Table of formation energy and volume per atom for crystals of space group P3m1 that contain phosphorus

For 11 crystals of space group P3m1 that contain phosphorus, we calculated the formation energy and volume per atom with PBEsol, running VASP. Here is what came out. The mean atomic mass is given by the formula of each crystal and is not an output of the calculations.

```
crystal     formation energy (eV/atom)  volume per atom (Å³)  mean atomic mass (u)
K10Au2As3P                     -0.4086                 33.13                 65.04
In6Sb4AsP                      -0.0805                 31.98                106.82
In6SbAs2P3                     -0.1479                 27.80                 87.79
GaIn2As2P                      -0.2264                 25.42                 80.03
Al2InAsP4                      -0.2005                 21.99                 45.95
YGa7P8                         -0.4269                 21.18                 51.55
AlGa5P6                        -0.4251                 20.15                 46.79
AlSbPN                         -0.0598                 18.92                 48.43
BeGeP2                         -0.1982                 17.26                 35.90
AlIn5PN5                       -0.1416                 15.98                 58.51
Al5BP2N4                       -0.9621                 12.10                 21.97
```

Of the crystals in the table, K10Au2As3P has the largest volume per atom, at 33.13 Å³, and Al5BP2N4 the smallest, at 12.10 Å³. Where the volume per atom is larger, the mean atomic mass is usually higher too. The trend does not hold for Al2InAsP4 compared with AlIn5PN5. With 21.99 Å³ against 15.98 Å³, Al2InAsP4 has the larger volume per atom, but its mean atomic mass of 45.95 u is lower than that of AlIn5PN5, which is 58.51 u. The 5 crystals that contain arsenic have a mean volume per atom of 28.06 Å³, compared with 17.60 Å³ for the rest.